The table lists 9 crystals of space group R-3m together with their density and volume per atom, as calculated with LDA in CP2K 2026.2. The mean atomic mass is not a calculated result. It follows directly from the formula.

```
crystal   mean atomic mass (u)  density (g/cm³)  volume per atom (Å³)
NaScS2                      33             2.88                 19.02
Al4P3                       29             2.91                 16.38
Ga2PN                       46             6.04                 12.67
SnB3                        38             5.46                 11.49
Y2ScAlN4                    38             5.42                 11.71
Bi2Te2S                    141             7.77                 30.15
GaAgO2                      52             7.44                 11.70
NaScO2                      25             3.75                 11.06
NaScSe2                     56             4.32                 21.71
```

Where the mean atomic mass is higher, the density is usually higher too. A case that breaks the pattern is NaScS2 next to NaScO2. Its mean atomic mass is higher, 33 u compared with 25 u, and still its density is lower, 2.88 g/cm³ compared with 3.75 g/cm³. In NaScS2 the atoms are heavier than in NaScO2, but they also take up more space, 19.02 Å³ versus 11.06 Å³ per atom. Because density is mass divided by volume, this larger volume is what makes NaScS2 the less dense one. The series NaScO2 3.75 g/cm³, NaScS2 2.88 g/cm³, NaScSe2 4.32 g/cm³ changes one element down a group, but the density goes up at some steps and down at others. Splitting the table, we find a mean density of 3.65 g/cm³ for the 3 crystals that contain sodium and 5.84 g/cm³ for the others. The density is highest for Bi2Te2S and lowest for NaScS2, with values of 7.77 g/cm³ and 2.88 g/cm³.